Table: distance to the site's neighbours and change in volume per atom of point defects in crystals that contain potassium

This entry records the distance to the site's neighbours and change in volume per atom of 6 point defects in crystals that contain potassium. The values came from PBEsol calculations run in Quantum ESPRESSO.

| crystal | crystal structure | defect | mean distance to neighbours (Å) | change in volume (%) |
|---|---|---|---|---|
| KLaIrO4 | I4mm | 25% N | 1.92 | 1.47 |
| KLaTi2O6 | P4/mmm | 8.33% Cl | 2.36 | 5.66 |
| K2TaNbO6 | Pm | 16.7% P | 2.75 | 32.22 |
| KTaO3 | cubic perovskite | 14.3% Ba | 2.81 | 1.05 |
| KCl | rock salt | Rb-doped, cell of 32 atoms | 3.18 | 1.06 |
| RbKAu2 | Heusler | 25% Ba | 3.24 | -0.38 |

A larger distance to the site's neighbours tended to go with a smaller change in volume per atom in this table. K2TaNbO6 with 16.7% P and KLaIrO4 with 25% N were one exception. Although K2TaNbO6 with 16.7% P had the larger distance to the site's neighbours (2.75 Å, against 1.92 Å for KLaIrO4 with 25% N), its change in volume per atom of 32.22 % was larger than the 1.47 % of KLaIrO4 with 25% N. At the top of the range for change in volume per atom stood K2TaNbO6 with 16.7% P with 32.22 %, and at the bottom stood RbKAu2 with 25% Ba with -0.38 %.